Minimum direct gap, electron affinity and ionisation energy of films with (010) faces that contain germanium

Below are the minimum direct gap, electron affinity and ionisation energy of 6 films with (010) faces that contain germanium. Each value was computed with HSEsol in VASP. Before these calculations, the structures had been relaxed with a different method, PBE.

```
crystal	crystal structure	film	minimum direct gap (eV)	electron affinity (eV)	ionisation energy (eV)
SiGeO4(010)	Cmmm	6.2 Å	3.97	5.35	9.32
Li4SiGeS6(010)	Cm	11.8 Å	3.57	3.28	6.75
SiGe(010)	Cm	6.0 Å, H-capped	2.10	3.12	5.22
SiGeSn(010)	Cm	8.4 Å, H-capped	1.87	3.29	5.08
Ge3TeSeS(010)	Cm	10.0 Å	1.10	4.26	5.35
GeSnSb2Te5(010)	Cm	12.4 Å	0.79	4.08	4.87
```

Sorted by ionisation energy, the crystals fall roughly into the same order by minimum direct gap. A higher ionisation energy usually comes with a larger minimum direct gap. Ge3TeSeS(010) and SiGe(010) run against this tendency. Although the ionisation energy of Ge3TeSeS(010) is higher, 5.35 eV as against 5.22 eV, its minimum direct gap (1.10 eV) is smaller than that of SiGe(010) (2.10 eV). The minimum direct gap is largest for SiGeO4(010) (3.97 eV) and smallest for GeSnSb2Te5(010) (0.79 eV).